### Calculated formation energy, band gap and effective hole mass across crystals that contain aluminium

We computed formation energy, band gap and effective hole mass with PBEsol in GPAW 26.7.0 for 11 crystals that contain aluminium, and the table gives the results. The formula alone gives the mean atomic mass, so that column does not depend on the calculations.

```
crystal         structure  formation energy (eV/atom)  mean atomic mass (u)  band gap (eV)  hole mass (mₑ)
BaAl2SnO6           I-42m                       -2.41                 40.60          0.873           0.977
AlIn5P6             P-4m2                       -0.27                 65.58          0.885           0.169
ScAl3Cd2O8           R-3m                       -2.58                 34.19          2.427           1.114
Al3Ga3In2As8           C2                       -0.31                 69.95          0.457           0.111
YAlO3                R-3c                       -3.39                 32.78          5.014           0.924
SrAlGeH              P3m1                       -0.54                 47.06          0.505           0.685
LaScAl2O6          P4/mmm                       -3.13                 33.38          1.987           0.764
Al5As4P                Cm                       -0.46                 46.56          1.314           0.256
Zn2AlCuS4           I-42m                       -0.83                 43.69          1.685           0.554
Zn3Al3Sb2AsSe3         Cm                       -0.43                 69.37          0.482           0.199
Al3In2B3N8             Pm                       -0.71                 28.44          1.887           0.605
```

Looking at the effective hole mass, ScAl3Cd2O8 sits at the top with 1.114 mₑ, while Al3Ga3In2As8 is at the bottom with 0.111 mₑ. As a rule, crystals with a larger effective hole mass here have a lower formation energy, though not every pair follows it. The tendency does not hold for BaAl2SnO6 and LaScAl2O6. The effective hole mass is 0.977 mₑ for BaAl2SnO6 and 0.764 mₑ for LaScAl2O6, while the formation energy is -2.41 eV/atom and -3.13 eV/atom respectively, so the formation energy of BaAl2SnO6 is higher.

With PBEsol, calculated band gaps usually come out below the measured ones.